## Table of band gap and volume per atom: crystals of space group Pnma

Each row below is one of 7 crystals of space group Pnma, with its band gap and volume per atom as calculated by Quantum ESPRESSO using PBEsol.

| crystal | band gap (eV) | volume per atom (Å³) |
|---|---|---|
| ScPdSi | 0.0 | 16.100 |
| Ta2As3 | 0.0 | 17.557 |
| MgH2 | 1.7 | 8.119 |
| Ba2CdS3 | 2.1 | 27.262 |
| BaH2 | 2.5 | 17.639 |
| CaH2 | 2.8 | 11.401 |
| SrH2 | 2.9 | 14.248 |

In this table, band gap and volume per atom do not appear to be related in any clear way. If you split the table, the 4 crystals that contain hydrogen come to a mean volume per atom of 12.852 Å³, compared with 20.306 Å³ for the rest. At the upper end of the volume per atom range is Ba2CdS3, with 27.262 Å³. At the lower end is MgH2, with 8.119 Å³.

Measured band gaps are usually larger than those calculated with PBEsol.